Below are the band gap and mean nearest-neighbour distance of 6 films with (11-20) faces that contain selenium. None of these numbers comes from experiment. They were all calculated in CP2K at the LDA level.

| crystal | crystal structure | film | band gap (eV) | mean nearest-neighbour distance (Å) |
|---|---|---|---|---|
| Pb2SeS(11-20) | R3m | 8.4 Å | 1.0 | 2.72 |
| Cd2TeSe(11-20) | R3m | 6.7 Å | 1.4 | 2.63 |
| ScSe(11-20) | NiAs type | 7.5 Å | 0.0 | 2.61 |
| CdPbSeS(11-20) | R3m | 8.0 Å | 1.4 | 2.59 |
| ZnCdSe2(11-20) | P3m1 | 4.1 Å | 2.5 | 2.40 |
| NiTeSe(11-20) | P3m1 | 9.3 Å | 0.0 | 2.35 |

Now compare band gap and mean nearest-neighbour distance. In this table there is no clear relation between them. In this set, Pb2SeS(11-20) has the largest mean nearest-neighbour distance: 2.72 Å. NiTeSe(11-20) lies at the other end, with 2.35 Å.